Surface energy, minimum direct gap and electron affinity of films that contain hydrogen from calculation

The table lists 16 films that contain hydrogen with their surface energy, minimum direct gap and electron affinity, calculated with PBE in GPAW.

\begin{tabular}{lrrrrr}
\hline
crystal & crystal structure & film & surface energy (J/m²) & minimum direct gap (eV) & electron affinity (eV) \\
\hline
LiH(110) & rock salt & 11.4 Å & 0.783 & 3.07 & 1.186 \\
SrGa2H2(11-20) & P-3m1 & 4.4 Å & 0.759 & 0.43 & 3.164 \\
CaGaGeH(11-20) & P3m1 & 6.2 Å & 0.737 & 0.52 & 3.670 \\
LiCuH2(110) & I-42d & 7.5 Å & 0.551 & 1.94 & 2.600 \\
NaH(110) & rock salt & 5.1 Å & 0.474 & 3.24 & 1.619 \\
BaHCl(100) & P4/nmm & 8.8 Å & 0.393 & 3.75 & 1.294 \\
NaLiSiH6(110) & F-43m & 5.0 Å & 0.326 & 2.25 & 2.745 \\
RbKH2(11-20) & R-3m & 8.3 Å & 0.260 & 2.38 & 0.958 \\
Rb2KScH6(110) & Fm-3m & 13.0 Å & 0.257 & 2.73 & 1.911 \\
BaSrH4(101) & P4/mmm & 14.1 Å & 0.252 & 1.51 & 2.777 \\
KBH4(110) & F-43m & 4.7 Å & 0.178 & 5.44 & 1.296 \\
Cs2HF(11-20) & R-3m & 4.4 Å & 0.153 & 2.42 & 0.712 \\
NaHClF(11-20) & R3m & 8.1 Å & 0.096 & 4.93 & 2.303 \\
LiCuHBr(11-20) & R3m & 7.5 Å & 0.085 & 2.56 & 2.565 \\
RbBH4(001) & F-43m & 13.9 Å & 0.082 & 5.64 & 0.906 \\
RbNaHI(110) & P4mm & 9.2 Å & 0.074 & 3.29 & 1.471 \\
\hline
\end{tabular}

The electron affinity and the minimum direct gap tend to move in opposite directions: a larger electron affinity usually means a smaller minimum direct gap. The tendency does not hold for NaHClF(11-20) and RbKH2(11-20). Although NaHClF(11-20) has the larger electron affinity, 2.303 eV compared with 0.958 eV, its minimum direct gap of 4.93 eV is larger than the 2.38 eV of RbKH2(11-20). Of all entries, RbBH4(001) has the largest minimum direct gap (5.64 eV) and SrGa2H2(11-20) has the smallest (0.43 eV).